# Table of formation energy and density for crystals that contain tin

The table gives calculated values for 13 crystals that contain tin. It shows the formation energy and density. We used PET-MAD-S 1.6 in UPET 0.3.1 for all of them.

| crystal | formation energy (eV/atom) | density (g/cm³) |
|---|---|---|
| K2SnBr6 (P4/mnc) | -1.490 | 3.78 |
| Si6SnC9 (P3m1) | 0.468 | 3.86 |
| Si10GeSn5 (P2) | 0.133 | 4.01 |
| Tl2GeSnCl6 (P4/mmm) | -1.048 | 4.41 |
| Ge5Sn3 (Pmm2) | 0.032 | 5.43 |
| CdSnS2 (P4/mmm) | -0.554 | 5.48 |
| Ge2Sn2Se3S (R-3m) | -0.261 | 5.60 |
| Cu2ZnSnSe4 (I-42m) | -0.478 | 5.61 |
| Li2AgSn2 (I4_1/amd) | -0.326 | 5.69 |
| GeSnC2 (P3m1) | 0.622 | 6.37 |
| Sn2Pb3Te3Se2 (I4mm) | -0.458 | 7.24 |
| Au2SnSe3 (Imm2) | -0.101 | 7.70 |
| HgSnPbSe3 (P3m1) | -0.404 | 7.88 |

There is no clear trend between formation energy and density in this set of crystals. Of all the crystals, GeSnC2 has the highest formation energy (0.622 eV/atom). K2SnBr6 has the lowest formation energy (-1.490 eV/atom).